We calculated the densities of states near the Fermi level of 11 crystals that contain phosphorus with LDA, using Elk. The results are given in the table. We took the structures from earlier relaxations with r2SCAN. The mean atomic mass needs no calculation. It follows from the formula.

```
crystal      structure  mean atomic mass (u)  DOS within 0.2 eV of the Fermi level (states/eV per atom)
Sr2Ti2P2OF2     I4/mmm                 42.99                                                       0.43
CaCuP         P6_3/mmc                 44.87                                                       0.16
Zn2PF            P-6m2                 45.18                                                       0.11
Zn2PCl           P-6m2                 49.30                                                       0.16
Zn3P2            Pn-3m                 51.62                                                       0.14
GaInP2            R-3m                 61.62                                                       0.55
Nb4AsP3             C2                 67.43                                                       0.13
TaNbMo2P4         Amm2                 73.71                                                       0.47
Cd3P2            P-3m1                 79.84                                                       0.22
TaNbP2            R-3m                 83.95                                                       0.75
Ga4Sb3P          P-43m                 84.39                                                       0.04
```

The mean atomic mass shows no clear trend with the density of states near the Fermi level. The density of states near the Fermi level ranges from 0.04 states/eV per atom for Ga4Sb3P to 0.75 states/eV per atom for TaNbP2. The mean density of states near the Fermi level is 0.45 states/eV per atom over the 3 crystals that contain niobium and 0.23 states/eV per atom over the remaining ones.